**Point defects in crystals that contain oxygen: outward shift of the neighbours and maximum shift of a host atom**

Here we look at 10 point defects in crystals that contain oxygen. For each of them the table gives the outward shift of the neighbours and maximum shift of a host atom, calculated with MACE-MPA-0 in MACE 0.3.16.

| crystal | crystal structure | defect | mean outward shift of neighbours (Å) | max. shift of a host atom (Å) |
|---|---|---|---|---|
| BaSrZrTiO6 | F-43m | Zr-on-Ba antisite, cell of 40 atoms | -0.121 | 0.12 |
| ScTaO4 | I4_1md | Ta-on-Sc antisite, cell of 36 atoms | -0.097 | 0.13 |
| ZrHfO4 | P-4m2 | Zr-on-Hf antisite, cell of 24 atoms | 0.034 | 0.03 |
| Zn2AlGa3O8 | R-3m | Zn-on-Ga antisite, cell of 28 atoms | 0.064 | 0.08 |
| Li2TiO3 | C2/c | Li-on-Ti antisite, cell of 36 atoms | 0.121 | 0.17 |
| CuSnO2 | Pm | Cu vacancy (site 2 of 3), cell of 23 atoms | 0.179 | 0.29 |
| BeO | wurtzite | Be vacancy, +2.4% biaxial strain in the (0001) plane, cell of 35 atoms | 0.199 | 0.21 |
| Ti3WO8 | Cmmm | O vacancy (site 3 of 3), cell of 23 atoms | 0.267 | 0.31 |
| TiO2 | rutile | O vacancy, cell of 23 atoms | 0.312 | 0.38 |
| Ag2BiO3 | Pc | Bi vacancy (site 2 of 2), cell of 23 atoms | 0.576 | 1.20 |

The outward shift of the neighbours ranges from -0.121 Å for the Zr-on-Ba antisite in BaSrZrTiO6 to 0.576 Å for the Bi vacancy in Ag2BiO3. Crystals with a larger maximum shift of a host atom tend to have a larger outward shift of the neighbours as well. An exception is the Zr-on-Ba antisite in BaSrZrTiO6. Its maximum shift of a host atom (0.12 Å) is larger than that of the Zr-on-Hf antisite in ZrHfO4 (0.03 Å), while its outward shift of the neighbours (-0.121 Å) is smaller than that of the Zr-on-Hf antisite in ZrHfO4 (0.034 Å).